Listed below are 16 molybdenum vacancies with their outward shift of the neighbours and defect formation energy, each worked out in UPET with PET-OMat-S+D3(BJ).

| crystal | crystal structure | defect | mean outward shift of neighbours (Å) | defect formation energy (eV) |
|---|---|---|---|---|
| WMoSe2S2 | P3m1 | Mo vacancy (next to 3 S and 3 Se), cell of 35 atoms | -0.040 | 5.362 |
| W2Mo2SeS7 | P3m1 | Mo vacancy (site 1 of 2), cell of 35 atoms | -0.002 | 6.375 |
| Mo2SeS3 | P3m1 | Mo vacancy (next to 6 S), cell of 23 atoms | -0.019 | 6.593 |
| W2Mo2Se7S | P3m1 | Mo vacancy (site 2 of 2), cell of 35 atoms | -0.066 | 4.752 |
| WMoSe4 | P-6m2 | Mo vacancy, −1.2% biaxial strain in the (0001) plane, cell of 23 atoms | -0.056 | 4.808 |
| MoSe2 | P6_3/mmc | Mo vacancy, cell of 23 atoms | -0.050 | 4.895 |
| W2Mo2Se3S5 | P3m1 | Mo vacancy (site 1 of 2), cell of 35 atoms | 0.015 | 6.247 |
| Mo4Se7S | P3m1 | Mo vacancy (site 1 of 4), cell of 35 atoms | -0.018 | 5.213 |
| WMoS4 | P-6m2 | Mo vacancy, +3% biaxial strain in the (0001) plane, cell of 23 atoms | 0.008 | 6.556 |
| WMoSeS3 | P3m1 | Mo vacancy, cell of 23 atoms | -0.042 | 5.526 |
| WMo3Se6S2 | Cm | Mo vacancy (site 1 of 3), cell of 23 atoms | -0.030 | 5.306 |
| WMo3S8 | Pmm2 | Mo vacancy (site 1 of 3), cell of 23 atoms | -0.026 | 6.674 |
| WMoSe3S | P3m1 | Mo vacancy, cell of 23 atoms | -0.029 | 5.469 |
| Mo2TeSe3 | P3m1 | Mo vacancy (next to 3 Se and 3 Te), cell of 23 atoms | -0.051 | 3.535 |
| Mo4Te3S5 | P3m1 | Mo vacancy (site 1 of 4), cell of 35 atoms | -0.054 | 3.770 |
| Li2Mo6P3Cl3 | Pm | Mo vacancy (site 2 of 6), cell of 27 atoms | -0.090 | 1.129 |

Looking down the defect formation energy column, the largest value belongs to the Mo vacancy in WMo3S8 (6.674 eV) and the smallest to the Mo vacancy in Li2Mo6P3Cl3 (1.129 eV). On the whole, crystals with a larger outward shift of the neighbours also have a higher defect formation energy, though not every pair follows this.

Not all crystals follow this pattern. The outward shift of the neighbours is larger for the Mo vacancy in W2Mo2Se3S5 (0.015 Å) than for the Mo vacancy in WMo3S8 (-0.026 Å), whereas the defect formation energy of the Mo vacancy in W2Mo2Se3S5 (6.247 eV) is lower than that of the Mo vacancy in WMo3S8 (6.674 eV). If we split the table, the 12 crystals that contain sulfur come to a mean defect formation energy of 5.654 eV, against 3.592 eV for all others.